Calculated here with r2SCAN+rVV10 in the unnamed code: band gap, volume per atom and density of 10 crystals with the zinc-blende structure, one row per crystal.

```
crystal  band gap (eV)  volume per atom (Å³)  density (g/cm³)
InAs              0.13                  28.1            5.602
MgSe              3.32                  26.0            3.293
InP               1.06                  25.5            4.747
MgS               4.11                  22.5            2.078
ZnSe              1.87                  22.4            5.343
SrO               2.81                  21.5            3.993
AlP               1.87                  20.4            2.353
ZnS               2.70                  19.3            4.183
BeS               3.52                  14.3            2.380
BP                1.38                  11.6            2.983
```

Looking down the band gap column, the values run from 0.13 eV for InAs to 4.11 eV for MgS. Crystals with a higher density tend to have a smaller band gap, though not in every case.

Compared with AlP, MgSe has a higher density, 3.293 g/cm³ against 2.353 g/cm³, and nevertheless a larger band gap, 3.32 eV against 1.87 eV. Although AlP and BeS hardly differ in density (2.353 g/cm³ versus 2.380 g/cm³), their band gap values, 1.87 eV and 3.52 eV, are clearly different.